Calculated density of states near the Fermi level, formation energy and volume per atom for crystals of space group Cmmm

Calculated with LDA in SIESTA 5.4.2, the density of states near the Fermi level, formation energy and volume per atom of 13 crystals of space group Cmmm are listed here. The mean atomic masses are fixed by the formulas and were not calculated.

| crystal | DOS within 0.2 eV of the Fermi level (states/eV per atom) | formation energy (eV/atom) | mean atomic mass (u) | volume per atom (Å³) |
|---|---|---|---|---|
| TiTaO4 | 0.59 | -3.42 | 48.80 | 10.77 |
| HfWO4 | 0.69 | -2.97 | 71.05 | 11.55 |
| NbCrO4 | 0.25 | -2.74 | 34.82 | 10.36 |
| WMoO4 | 0.28 | -2.39 | 57.30 | 10.70 |
| Ti4CN3 | 0.35 | -2.09 | 30.69 | 9.29 |
| TaSeO | 0.49 | -1.72 | 91.97 | 15.91 |
| SbPO4 | 0.07 | -1.70 | 36.12 | 10.83 |
| Nb4CN3 | 0.41 | -1.39 | 53.21 | 10.60 |
| Al4CoNiIr2 | 0.40 | -0.82 | 76.25 | 12.18 |
| HfTiSi2 | 0.48 | -0.57 | 70.63 | 15.24 |
| TiSnSe4 | 0.36 | -0.56 | 80.41 | 24.34 |
| TaCo2Mo | 0.91 | -0.11 | 98.69 | 12.72 |
| Al7Cu | 0.34 | -0.01 | 31.55 | 15.09 |

Where the volume per atom is larger, the mean atomic mass is mostly higher too. Al7Cu and WMoO4 go against this tendency. The volume per atom of Al7Cu is 15.09 Å³ and that of WMoO4 is 10.70 Å³, but the mean atomic mass of Al7Cu, 31.55 u, is lower than that of WMoO4, 57.30 u. Of all entries, TiSnSe4 has the largest volume per atom (24.34 Å³) and Ti4CN3 the smallest (9.29 Å³).